## Calculated Poisson's ratio and elastic constant C12 of crystals with the half-Heusler structure

This table contains 13 crystals with the half-Heusler structure. Their Poisson's ratio and elastic constant C12 were computed in GPAW 26.7.0 with PBEsol.

```
crystal  Poisson's ratio  C12 (GPa)
LiMgBi             0.229         22
ScNiSb             0.237         64
LuNiSb             0.240         56
TiCoP              0.268        136
HfCoBi             0.275         76
TiCoBi             0.307         84
VNiSi              0.310        141
MnNiSb             0.311         97
KAlSi              0.317         11
MgAgSn             0.332         53
CsKSe              0.349         10
ZnCuP              0.354         95
VWSi               0.475        162
```

In this set, the Poisson's ratio and the elastic constant C12 appear to be unrelated. The 3 crystals that contain silicon have a mean Poisson's ratio of 0.367. For the others, the mean is 0.290.